# Table of Young's modulus, Debye temperature, volume per atom and Poisson's ratio for crystals of space group Imm2

For 7 crystals of space group Imm2, the table gives the Young's modulus, Debye temperature, volume per atom and Poisson's ratio as calculated with PET-OMAD-S+D3(BJ) in UPET.

```
crystal      Young's modulus (GPa)  elastic Debye temperature (K)  volume per atom (Å³)  Poisson's ratio
Zn5Te2Se2S                    70.2                            256                 23.06           0.3162
In3SbAsP                      58.2                            217                 28.30           0.3287
GaB2Sb2As                    143.4                            384                 18.66           0.2439
Zn2CdHg2Te5                   41.1                            158                 30.61           0.3600
GaIn2Sb3                      56.0                            202                 31.29           0.3012
ZnCd2Te3                      43.9                            175                 30.83           0.3468
Zn5TeSeS3                     78.9                            296                 20.79           0.3188
```

Zn2CdHg2Te5 has the highest Poisson's ratio in the table, 0.3600, and GaB2Sb2As has the lowest Poisson's ratio, 0.2439. Where the Young's modulus is higher, the Poisson's ratio tends to be lower. Zn5TeSeS3 and GaIn2Sb3 break the tendency. The Young's modulus is higher for Zn5TeSeS3 (78.9 GPa, against 56.0 GPa), while the Poisson's ratio is higher for Zn5TeSeS3 (0.3188, against 0.3012). If we take the 4 crystals that contain tellurium, their Poisson's ratio averages 0.3354. The rest average 0.2913.

Such calculations say nothing about whether each crystal can be made. Some of the crystals listed exist only on paper.